### Calculated change in volume per atom and distance to the site's neighbours of point defects in crystals that contain carbon

Each of the 9 point defects in crystals that contain carbon in the table has its change in volume per atom and distance to the site's neighbours from a calculation with PET-MAD-S 1.6, run in UPET.

| crystal | crystal structure | defect | change in volume (%) | mean distance to neighbours (Å) |
|---|---|---|---|---|
| ZrNb2C3 | P-3m1 | 16.7% O | 0.602 | 2.39 |
| WSi4C5 | R3m | 20% P | 7.950 | 2.34 |
| Hf4CN3 | Pm-3m | Zr-doped, cell of 32 atoms | 0.308 | 2.31 |
| ThAl4C4 | I4/m | Hg-doped, cell of 27 atoms | 2.966 | 2.29 |
| MoSiC2 | P3m1 | P-doped, cell of 48 atoms | 1.831 | 2.29 |
| Si5GeSnC5 | Cm | In-doped, cell of 36 atoms | 2.561 | 2.17 |
| VC | rock salt | Mo-doped, cell of 32 atoms | 1.314 | 2.12 |
| Si5PbC6 | P3m1 | Al-doped, cell of 36 atoms | 0.722 | 2.02 |
| WSiC2 | P3m1 | Al-doped, cell of 32 atoms | 1.039 | 1.97 |

The change in volume per atom ranges from 0.308 % for Zr-doped Hf4CN3 to 7.950 % for WSi4C5 with 20% P. In this table, the distance to the site's neighbours and the change in volume per atom show no clear relation.